The table lists density and mean nearest-neighbour distance for 7 crystals that contain cadmium, calculated with MACE-MPA-0 in MACE 0.3.16.

```
crystal       structure  density (g/cm³)  mean nearest-neighbour distance (Å)
CaCdSnH2           P3m1              5.0                                 2.04
ScGaCdC2          P-4m2              5.3                                 2.33
ZnCdTeSe          I-4m2              5.3                                 2.63
CdHg6Te5Se2         R3m              7.1                                 2.81
Cd2HgTe3          I-4m2              6.1                                 2.88
Cd5Te2Se3          R-3m              6.8                                 2.92
CdAu3        Cu3Au type             15.7                                 2.98
```

A larger mean nearest-neighbour distance tends to go with a higher density. Compare Cd2HgTe3 with CdHg6Te5Se2. With 2.88 Å, Cd2HgTe3 has the larger mean nearest-neighbour distance (against 2.81 Å), yet its density of 6.1 g/cm³ is lower than the 7.1 g/cm³ of CdHg6Te5Se2. Of all entries, CdAu3 has the largest mean nearest-neighbour distance (2.98 Å) and CaCdSnH2 the smallest (2.04 Å).

Whether each of these crystals can be made is not shown by such calculations, and some are known only on paper.